The table lists 17 films with (010) faces that contain oxygen with their band gap and ionisation energy. All values were calculated with r2SCAN in the unnamed code. The structures were relaxed beforehand with PBEsol.

```
crystal	crystal structure	film	band gap (eV)	ionisation energy (eV)
SiO2(010)	Pna2_1	14.1 Å	4.41	8.353
HfTiO4(010)	Pc	4.9 Å	3.88	8.086
Na2PbO2(010)	P2_12_12_1	6.8 Å	1.70	3.827
SnO2(010)	Pbca	14.5 Å	2.00	8.495
TiSiN2O(010)	Cc	11.6 Å	2.21	5.371
NbAlO4(010)	Pnc2	9.2 Å	3.26	7.628
SrTaNO2(010)	Pmc2_1	17.2 Å	1.97	5.709
In4Te3O3(010)	Cm	4.2 Å	1.84	5.856
ZrTiPb2O6(010)	Amm2	8.0 Å	3.18	5.644
Ta2O5(010)	Pmmn	6.5 Å	2.43	5.887
GeTe2O6(010)	P2_1/c	13.8 Å	2.99	7.054
AlIn2Cu3O6(010)	C2/m	9.5 Å	0.50	4.093
TiVO4(010)	Pc	9.1 Å	0.29	5.712
MgZn3O4(010)	Cm	8.1 Å	2.19	6.047
In2Ag3BiO6(010)	C2/m	5.1 Å	1.40	4.912
SbPO4(010)	P2_1/m	18.2 Å	4.09	7.012
Sr3Fe2O5(010)	Immm	3.8 Å	0.95	2.484
```

The band gap ranges from 0.29 eV for TiVO4(010) to 4.41 eV for SiO2(010). Compare the band gap with the ionisation energy. In most cases the crystal whose band gap is larger also has the higher ionisation energy. Compare ZrTiPb2O6(010) and SnO2(010). ZrTiPb2O6(010) has the larger band gap, 3.18 eV against 2.00 eV. But its ionisation energy, 5.644 eV, is lower than the 8.495 eV of SnO2(010). Compare SnO2(010) and SrTaNO2(010). The band gap is nearly equal, 2.00 eV against 1.97 eV, but the ionisation energy is not: 8.495 eV for SnO2(010), 5.709 eV for SrTaNO2(010).